## Crystals of two elements: density of states near the Fermi level and Fermi velocity

The density of states near the Fermi level and Fermi velocity given here for 14 crystals of two elements are computed values. They come from WC calculations carried out with FLEUR. All calculations start from structures that PBEsol had already relaxed. The mean atomic mass is given for reference. It is obtained from the formula, not from the calculations.

```
crystal	structure	DOS within 0.2 eV of the Fermi level (states/eV per atom)	mean Fermi velocity (×10⁵ m/s)	mean atomic mass (u)
CoW	CsCl type	1.799	2.9	121
Ni3Au	R-3m	1.458	2.4	93
NbCu	I4_1/amd	1.092	2.9	78
FeSi	P6_3/mmc	1.092	2.8	42
TiAl	P4/mmm	0.893	3.7	37
FeNi2	I4/mmm	0.823	3.6	58
TiGe3	I4/mmm	0.611	4.6	66
AuSn2	R-3m	0.442	9.6	145
TiN	rock salt	0.404	7.3	31
TaB2	P6/mmm	0.322	8.9	68
ScB2	P6/mmm	0.307	6.0	22
Ir2P	antifluorite	0.299	9.9	138
AlAg3	I4/mmm	0.295	10.9	88
ZrZn	CsCl type	0.282	3.3	78
```

Density of states near the Fermi level and Fermi velocity tend to move in opposite directions. Where the density of states near the Fermi level is higher, the Fermi velocity is usually lower. Compare AuSn2 with ZrZn. The density of states near the Fermi level is 0.442 states/eV per atom for AuSn2 and 0.282 states/eV per atom for ZrZn. The Fermi velocity, however, is 9.6 ×10⁵ m/s for AuSn2 and 3.3 ×10⁵ m/s for ZrZn, so that of AuSn2 is higher. Of all crystals listed, AlAg3 has the highest Fermi velocity (10.9 ×10⁵ m/s). Ni3Au has the lowest Fermi velocity (2.4 ×10⁵ m/s).